For 12 crystals of space group R-3m, the table gives formation energy, Fermi velocity, density of states near the Fermi level and volume per atom as calculated with WC in SIESTA 5.4.2.

```
crystal  formation energy (eV/atom)  mean Fermi velocity (×10⁵ m/s)  DOS within 0.2 eV of the Fermi level (states/eV per atom)  volume per atom (Å³)
TaVC2                         -0.62                             5.0                                                       0.40                  9.97
InCuTe2                       -0.08                             6.3                                                       0.61                 24.38
TaAl                          -0.05                             4.9                                                       0.62                 16.96
TiCuO2                        -2.08                             3.1                                                       0.56                 10.98
AlCo                          -0.24                             3.3                                                       0.93                 12.01
NiAuO2                        -0.62                             2.8                                                       0.52                 11.26
NiCuO2                        -0.76                             2.2                                                       0.53                 10.14
HgAsSe2                       -0.12                             7.7                                                       0.45                 22.90
NiAgO2                        -0.67                             2.4                                                       0.56                 11.20
HgPSe2                        -0.01                             7.6                                                       0.45                 21.56
CuAuTe2                        0.13                             8.5                                                       0.48                 21.82
CuSbTe2                        0.04                             8.4                                                       0.34                 24.91
```

Of the crystals in the table, CuAuTe2 has the highest Fermi velocity, 8.5 ×10⁵ m/s, and NiCuO2 the lowest Fermi velocity, 2.2 ×10⁵ m/s. In most cases, the formation energy is higher where the Fermi velocity is higher. TiCuO2 runs against this: its Fermi velocity is higher than that of NiAgO2 (3.1 ×10⁵ m/s against 2.4 ×10⁵ m/s), yet its formation energy, -2.08 eV/atom, is lower than the -0.67 eV/atom of NiAgO2. Taking the 4 crystals that contain oxygen as one group, their mean Fermi velocity is 2.6 ×10⁵ m/s, against 6.5 ×10⁵ m/s for the rest.